The table below lists the electron affinity, ionisation energy and band gap of 13 films that contain indium, as they were calculated with HSE06 in VASP 6.6.1. All structures used here had first been relaxed with r2SCAN.

| crystal | crystal structure | film | electron affinity (eV) | ionisation energy (eV) | band gap (eV) |
|---|---|---|---|---|---|
| InAgSe2(11-20) | R-3m | 3.9 Å | 3.28 | 6.58 | 3.3 |
| GaInP2(11-20) | P3m1 | 10.0 Å | 3.59 | 5.70 | 2.1 |
| In2AsN(100) | Pmn2_1 | 7.8 Å | 4.11 | 5.58 | 1.5 |
| In3SbAsP(010) | Imm2 | 8.9 Å | 3.80 | 5.08 | 1.3 |
| In5Sb3As2(11-20) | R3m | 4.5 Å | 3.47 | 5.30 | 1.8 |
| In3P2N(11-20) | P3m1 | 7.9 Å | 4.26 | 5.72 | 1.5 |
| Sc3AlInN5(010) | Imm2 | 6.7 Å | 2.45 | 4.52 | 2.1 |
| In3Sb2As(010) | Imm2 | 13.5 Å | 4.04 | 4.95 | 0.9 |
| In4CdP4Se(11-20) | R3m | 6.3 Å | 4.29 | 5.67 | 1.4 |
| InSb(10-10) | wurtzite | 4.0 Å | 3.43 | 5.24 | 1.8 |
| GaIn4As5(11-20) | R3m | 4.2 Å | 3.32 | 5.55 | 2.2 |
| InCdSbS(11-20) | R3m | 11.0 Å | 3.79 | 5.28 | 1.5 |
| Al2In2P3N(11-20) | P3m1 | 5.8 Å | 4.00 | 5.89 | 1.9 |

Crystals with a larger band gap tended to have a smaller electron affinity. This did not hold for In2AsN(100) and In3SbAsP(010). The band gap of In2AsN(100) was larger (1.5 eV against 1.3 eV), while its electron affinity was larger (4.11 eV against 3.80 eV). The mean band gap was 1.5 eV for the 5 crystals that contain antimony and 2.0 eV for the others.